The table lists the calculated minimum direct gaps of 6 crystals of space group I4mm, obtained with LDA in SIESTA 5.4.2. The calculations use structures relaxed earlier with PBEsol. Mean atomic mass is fixed by the formula and needs no calculation.

```
crystal,mean atomic mass (u),minimum direct gap (eV)
WSnO5,54.65,2.00
ScAlInN3,38.13,0.85
ZrTiPb2O6,64.95,2.54
ZrMoO5,38.17,0.69
HfWO5,63.19,1.32
Sr3NbGaO7,44.79,0.95
```

Of the crystals listed, ZrTiPb2O6 has the largest minimum direct gap (2.54 eV) and ZrMoO5 the smallest minimum direct gap (0.69 eV). A larger minimum direct gap tends to go with a higher mean atomic mass. WSnO5 departs from this: its minimum direct gap is larger than that of HfWO5 (2.00 eV against 1.32 eV), yet its mean atomic mass is lower (54.65 u against 63.19 u).